### Crystals that contain indium: formation energies

Calculated quantities: formation energies. Set: 9 crystals that contain indium. Method: PBEsol. Program: VASP. Unlike the other quantities, the mean atomic mass requires no calculation of the crystal. It is fixed by the formula.

| crystal | structure | mean atomic mass (u) | formation energy (eV/atom) |
|---|---|---|---|
| GaIn3Sb3N | Pm | 99.2 | 0.0654 |
| InTlSb2 | P4/mmm | 140.7 | 0.0580 |
| Al2Ga3In4BSb10 | C2 | 97.5 | 0.0113 |
| In3BN4 | P-43m | 51.4 | -0.0640 |
| InBAsN | P3m1 | 53.6 | -0.0975 |
| In5Sb2As3 | Cm | 104.2 | -0.1305 |
| Sr2Mg3InAg2 | I4mm | 72.3 | -0.1418 |
| YScInN3 | P2/m | 48.5 | -1.2317 |
| MnIn4FeO8 | F-43m | 49.9 | -1.4737 |

Formation energy ranges from -1.4737 eV/atom for MnIn4FeO8 to 0.0654 eV/atom for GaIn3Sb3N. On the whole, mean atomic mass follows formation energy. Entries with a higher formation energy mostly show a higher mean atomic mass. Compare Al2Ga3In4BSb10 (formation energy 0.0113 eV/atom, mean atomic mass 97.5 u) with In5Sb2As3 (formation energy -0.1305 eV/atom, mean atomic mass 104.2 u). Here the crystal with the higher formation energy has the lower mean atomic mass. Of the crystals in the table, 4 contain antimony. Their mean formation energy is 0.0010 eV/atom, compared with -0.6017 eV/atom for the others.